## Volume per atom and net spin moment per atom of crystals of space group Pmm2

Below are the volume per atom and net spin moment per atom for 6 crystals of space group Pmm2, calculated with PBEsol as implemented in Quantum ESPRESSO. The mean atomic mass is included for reference and follows from the formula, not from any calculation.

```
crystal	volume per atom (Å³)	mean atomic mass (u)	net moment per atom (μB)
Al8Co3Cu3Rh2	12.3	49.3	0.03
Fe2CoPt2Ir3	13.3	142.2	0.98
MnFeNi5Ir	11.2	74.6	1.11
MnNiPd2	13.3	81.6	1.16
FeCo2Pd3	12.9	82.2	1.27
FeCoNi	10.7	57.8	1.63
```

Splitting the table, the 3 crystals that contain nickel come to a mean volume per atom of 11.7 Å³, and the others to 12.8 Å³. As a rough rule in this table, the volume per atom is larger for crystals whose mean atomic mass is higher, although not every pair follows it. One pair that goes against the trend is MnFeNi5Ir and Al8Co3Cu3Rh2. The mean atomic mass is 74.6 u for MnFeNi5Ir and 49.3 u for Al8Co3Cu3Rh2, while the volume per atom is 11.2 Å³ and 12.3 Å³, so the volume per atom of MnFeNi5Ir is smaller despite its higher mean atomic mass. Calculations like these do not tell us whether all of these crystals can actually be made, and some of them exist only on paper.